**Transverse speed of sound and longitudinal speed of sound in crystals that contain lithium from calculations**

This table lists the transverse speed of sound and longitudinal speed of sound of 8 crystals that contain lithium. The values were calculated with MACE-MPA-0+D3(BJ) in MACE. The mean atomic mass depends only on the chemical formula. It is therefore not a calculated property.

```
crystal                transverse speed of sound (km/s)  mean atomic mass (u)  longitudinal speed of sound (km/s)
LiInBi4Sb4Te14 (P2/m)                             1.601                 134.6                                2.99
LiHf2BiO6 (C2/m)                                  1.828                  66.9                                3.00
LiBrO3 (R3m)                                      1.721                  27.0                                3.53
LiInSe2 (P-4m2)                                   1.783                  69.9                                3.54
LiGa2AgSe4 (I-4)                                  1.751                  71.3                                3.63
LiGaSe2 (I-42d)                                   2.112                  58.7                                3.95
Li4TaNb3O12 (R3)                                  3.508                  34.0                                6.14
Li2TaNbO6 (Pmm2)                                  3.390                  38.4                                6.24
```

Crystals with a higher transverse speed of sound tend to have a higher longitudinal speed of sound as well. This is a general trend and not a strict rule. One exception can be seen when LiHf2BiO6 is compared with LiGa2AgSe4. LiHf2BiO6 has the higher transverse speed of sound, 1.828 km/s against 1.751 km/s. But its longitudinal speed of sound is lower, 3.00 km/s against 3.63 km/s. Of all crystals in the table, Li2TaNbO6 has the highest longitudinal speed of sound, at 6.24 km/s. LiInBi4Sb4Te14 has the lowest longitudinal speed of sound, at 2.99 km/s.